### Mean nearest-neighbour distance, work function and surface energy across a set of films with (010) faces that contain tin

Using the unnamed code with PBE, the mean nearest-neighbour distance, work function and surface energy were calculated for 10 films with (010) faces that contain tin, and the results are gathered in the table.

\begin{tabular}{lrrrrr}
\hline
crystal & crystal structure & film & mean nearest-neighbour distance (Å) & work function (eV) & surface energy (J/m²) \\
\hline
HfSnO4(010) & Cmmm & 3.5 Å & 2.06 & 5.88 & 1.894 \\
PtSi2SnC2(010) & Imm2 & 4.8 Å & 1.98 & 4.86 & 1.586 \\
GeSnSb2Te5(010) & Cm & 9.3 Å & 2.88 & 4.66 & 0.173 \\
Si2Ge3Sn2C(010) & Cm & 3.9 Å & 2.23 & 4.51 & 0.402 \\
Cu3AuSn4(010) & C2/m & 4.3 Å & 2.59 & 4.37 & 0.666 \\
CuAuSn2(010) & Imm2 & 5.3 Å & 2.68 & 4.34 & 0.856 \\
NiAuSn8(010) & C222 & 5.8 Å & 2.72 & 4.18 & 0.237 \\
AuPtSn8(010) & C222 & 5.9 Å & 2.81 & 4.05 & 0.250 \\
AuPdSn8(010) & C222 & 17.7 Å & 2.82 & 3.99 & 0.326 \\
NbSn2(010) & Fddd & 5.0 Å & 2.77 & 3.97 & 0.992 \\
\hline
\end{tabular}

Broadly, crystals with a higher surface energy tend to have a smaller mean nearest-neighbour distance. Not every crystal follows this pattern. Compare NbSn2(010) and Si2Ge3Sn2C(010), whose surface energy values are 0.992 J/m² and 0.402 J/m², respectively. Although the surface energy of NbSn2(010) is higher, its mean nearest-neighbour distance (2.77 Å) is larger than that of Si2Ge3Sn2C(010) (2.23 Å). Likewise, the surface energy of AuPdSn8(010) (0.326 J/m²) is higher than that of NiAuSn8(010) (0.237 J/m²), even though the mean nearest-neighbour distance of AuPdSn8(010) is larger: 2.82 Å against 2.72 Å.